### Minimum direct gap, electron affinity and ionisation energy for a set of films with (0001) faces

We calculated the minimum direct gap, electron affinity and ionisation energy of 6 films with (0001) faces. The method was HSE03, and the program was VASP 6.6.1. Before these calculations, all structures had been relaxed with PBE.

| crystal | crystal structure | film | minimum direct gap (eV) | electron affinity (eV) | ionisation energy (eV) |
|---|---|---|---|---|---|
| SiO2(0001) | P3_121 | 5.5 Å | 4.84 | 4.61 | 9.4 |
| Rb2KBi(0001) | – | 12 Å, K at the surface | 0.47 | 2.23 | 2.6 |
| Li3Bi(0001) | – | 8 Å, Li at the surface | 1.28 | 2.02 | 3.3 |
| Na3P(0001) | P6_3/mmc | 4.4 Å | 0.79 | 2.01 | 2.8 |
| CsRb2Bi(0001) | – | 12 Å, Cs at the surface | 0.49 | 1.78 | 2.1 |
| NaLi2Bi(0001) | – | 8 Å, Na at the surface | 0.35 | 1.77 | 2.1 |

The minimum direct gap and the ionisation energy tend to rise together. A larger minimum direct gap usually comes with a higher ionisation energy. Among the departures from this tendency is CsRb2Bi(0001). Its minimum direct gap of 0.49 eV exceeds the 0.47 eV of Rb2KBi(0001), whereas its ionisation energy (2.1 eV) is lower than the 2.6 eV found for Rb2KBi(0001).